Calculated effective hole mass, minimum direct gap and effective electron mass for crystals that contain arsenic

The table lists the effective hole mass, minimum direct gap and effective electron mass of 9 crystals that contain arsenic, calculated with rSCAN in VASP 6.6.1. The calculations start from structures already relaxed with PBE. The formula alone fixes the mean atomic mass, so it is not a calculated result.

| crystal | structure | mean atomic mass (u) | hole mass (mₑ) | minimum direct gap (eV) | electron mass (mₑ) |
|---|---|---|---|---|---|
| Al5As2P3 | R3m | 37.8 | 0.322 | 2.7 | 0.331 |
| AlGa4As4P | Cm | 63.7 | 0.151 | 1.2 | 0.069 |
| Al3Ga2Sb4As | Imm2 | 78.2 | 0.131 | 0.8 | 0.163 |
| Al2SbAs | R3m | 62.7 | 0.212 | 0.8 | 0.117 |
| Al6Sb3AsP2 | Cm | 55.3 | 0.235 | 0.7 | 0.156 |
| Al3In2Sb4As | Imm2 | 87.3 | 0.125 | 0.7 | 0.064 |
| AlGaSbAs | R3m | 73.3 | 0.127 | 0.6 | 0.091 |
| Al3GaB2As6 | Cm | 51.8 | 0.235 | 0.6 | 0.238 |
| Al4Sb3As | P3m1 | 68.5 | 0.235 | 0.6 | 0.129 |

The table shows a tendency for the mean atomic mass to decrease as the effective hole mass increases. Al4Sb3As breaks the pattern relative to Al2SbAs. Its effective hole mass is larger (0.235 mₑ against 0.212 mₑ), and still its mean atomic mass is higher (68.5 u against 62.7 u). We split the table: the 4 crystals that contain gallium average 0.161 mₑ in effective hole mass, the others 0.226 mₑ.